### Crystals of two elements: minimum direct gap, volume per atom and density

The minimum direct gap, volume per atom and density given here for 12 crystals of two elements are computed values. They come from rev-vdW-DF2 calculations carried out with CP2K.

```
crystal	minimum direct gap (eV)	volume per atom (Å³)	density (g/cm³)
SnCl4 (P2/c)	1.86	27.15	3.19
P2Se5 (Fdd2)	0.31	28.06	3.86
HfCl4 (P2/c)	3.87	26.60	4.00
CdS (P6_3mc)	0.88	26.17	4.58
CuBr (zinc blende)	0.22	23.02	5.17
HfO2 (CdI2 type)	4.99	13.51	8.62
NbN (I4_1md)	0.65	11.00	8.07
GeS (Pnma)	1.31	21.32	4.08
Rb2O (antifluorite)	2.03	26.09	3.97
TiCl4 (P2/c)	2.36	24.74	2.55
Rb2Te (antifluorite)	1.92	51.59	3.20
TiO2 (rutile)	1.78	10.55	4.19
```

Crystals with a higher density tend to have a smaller volume per atom. The trend is not strict. An example against the trend is P2Se5. Its density of 3.86 g/cm³ exceeds the 2.55 g/cm³ of TiCl4. Its volume per atom of 28.06 Å³ is nonetheless larger than that of TiCl4, which is 24.74 Å³. P2Se5 is denser than TiCl4, although it has the larger volume per atom. The reason is the mean atomic mass. It is 65.3 u for P2Se5 and 37.9 u for TiCl4. Since density is mean atomic mass over volume per atom, the heavier atoms of P2Se5 outweigh its larger volume.